For 7 point defects in crystals that contain lutetium, we calculated the outward shift of the neighbours, defect formation energy and maximum shift of a host atom with PBEsol, using VASP. The results are collected in the table that follows.

| crystal | crystal structure | defect | mean outward shift of neighbours (Å) | defect formation energy (eV) | max. shift of a host atom (Å) |
|---|---|---|---|---|---|
| LiLu4AlSe8 | F-43m | Se vacancy (next to 1 Al), cell of 27 atoms | -0.4 | 3.575 | 0.45 |
| LuYTa2O8 | C2 | O vacancy (site 4 of 4), cell of 23 atoms | -0.1 | 6.471 | 0.24 |
| LuScSi2O7 | C2 | O vacancy (site 2 of 4), cell of 32 atoms | -0.1 | 6.161 | 0.47 |
| LuPd3 | Cu3Au type | Pd-on-Lu antisite, cell of 32 atoms | -0.1 | 0.508 | 0.05 |
| SrLuCuS3 | Cmcm | Cu vacancy, cell of 35 atoms | 0.1 | 1.205 | 0.07 |
| LaLuCO | R3m | La vacancy, cell of 27 atoms | 0.2 | 4.944 | 0.19 |
| LuTaO4 | P2/c | Lu vacancy, cell of 23 atoms | 0.3 | 13.541 | 0.80 |

- The highest defect formation energy belongs to the Lu vacancy in LuTaO4 (13.541 eV), while the Pd-on-Lu antisite in LuPd3 has the lowest (0.508 eV).
- As a rule of thumb, the maximum shift of a host atom follows the defect formation energy here. A crystal whose defect formation energy is higher mostly has a maximum shift of a host atom that is larger.
- Compare the O vacancy in LuYTa2O8 and the Se vacancy in LiLu4AlSe8: the defect formation energy is higher for the O vacancy in LuYTa2O8 (6.471 eV, against 3.575 eV), while the maximum shift of a host atom is smaller (0.24 Å, against 0.45 Å).
- Of the crystals in the table, 4 contain oxygen. Their mean defect formation energy is 7.779 eV, against 1.763 eV for the others.

All defects are treated as neutral, with energies given for atoms exchanged with the pure elements.